# Calculated density, volume per atom and band gap for crystals that contain oxygen

We calculated density, volume per atom and band gap for 6 crystals that contain oxygen with PBEsol, running GPAW. The values follow. Unlike the other columns, mean atomic mass is taken from the formula, not calculated.

```
crystal,structure,density (g/cm³),volume per atom (Å³),band gap (eV),mean atomic mass (u)
Hf2GeSnO8,Immm,8.009,11.7,1.94,56.36
CaNbCrPbO6,F-43m,6.791,11.9,0.38,48.82
Ba2ZrSnO6,Fm-3m,6.753,14.3,4.14,58.06
MnSnO3,R-3,6.153,12.0,0.00,44.33
Ba2NiPtO6,P3m1,7.307,14.2,0.79,62.44
Li2TaNbO6,P4mm,5.159,12.4,1.78,38.37
```

Crystals with a higher density mostly have a higher mean atomic mass as well. Hf2GeSnO8 and Ba2ZrSnO6 go against this tendency. The density of Hf2GeSnO8 is 8.009 g/cm³ and that of Ba2ZrSnO6 is 6.753 g/cm³, but the mean atomic mass of Hf2GeSnO8, 56.36 u, is lower than that of Ba2ZrSnO6, 58.06 u. The lower density of Ba2ZrSnO6 compared with Hf2GeSnO8, despite heavier atoms, comes from a larger volume per atom: 14.3 Å³ against 11.7 Å³. Density ranges from 5.159 g/cm³ for Li2TaNbO6 to 8.009 g/cm³ for Hf2GeSnO8.